Computed shear modulus and mean nearest-neighbour distance of crystals of space group R3m

The following table collects the calculated shear modulus and mean nearest-neighbour distance of 14 crystals of space group R3m. The calculations were carried out in MACE 0.3.16 at the MACE-MPA-0 level.

| crystal | shear modulus (GPa) | mean nearest-neighbour distance (Å) |
|---|---|---|
| In3B2Sb4P | 11 | 2.4351 |
| SrLi3AuSb2 | 18 | 2.8394 |
| Al4InSb4As | 23 | 2.6448 |
| In2Cd3O6 | 25 | 2.1948 |
| Al2In3As2P3 | 28 | 2.5044 |
| Al5B2As5P2 | 35 | 2.2965 |
| Al4GaAs4P | 36 | 2.4487 |
| Zr2AuIrSn2 | 48 | 2.7341 |
| Mn2Fe2Co2PdPt | 58 | 2.5369 |
| Fe2Co3Pt3 | 67 | 2.5773 |
| Si9C5 | 68 | 1.9349 |
| TiTaNb2Co8 | 72 | 2.5052 |
| TiTa2NbCo8 | 74 | 2.5050 |
| NbSi4C5 | 103 | 1.9260 |

The largest mean nearest-neighbour distance in the table belongs to SrLi3AuSb2, with 2.8394 Å, and the smallest to NbSi4C5, with 1.9260 Å. No systematic dependence of the mean nearest-neighbour distance on the shear modulus can be discerned among the crystals listed.